The table lists the elastic constant C44, shear modulus, elastic constant C11 and lattice parameter a of 7 crystals with the fcc structure, calculated with r2SCAN+rVV10 in VASP 6.6.1.

```
crystal	C44 (GPa)	shear modulus (GPa)	C11 (GPa)	a (Å)
Ag	52	34	136.6	4.08
Ti	68	39	138.8	4.10
Cu	98	60	212.4	3.57
Ni	149	110	318.2	3.47
Co	178	112	297.8	3.50
Rh	203	167	458.7	3.79
Ir	284	243	645.3	3.85
```

The highest elastic constant C44 in the table belongs to Ir, the lowest elastic constant C44 to Ag. The order of the crystals by elastic constant C44 is the same as their order by shear modulus, with no exception.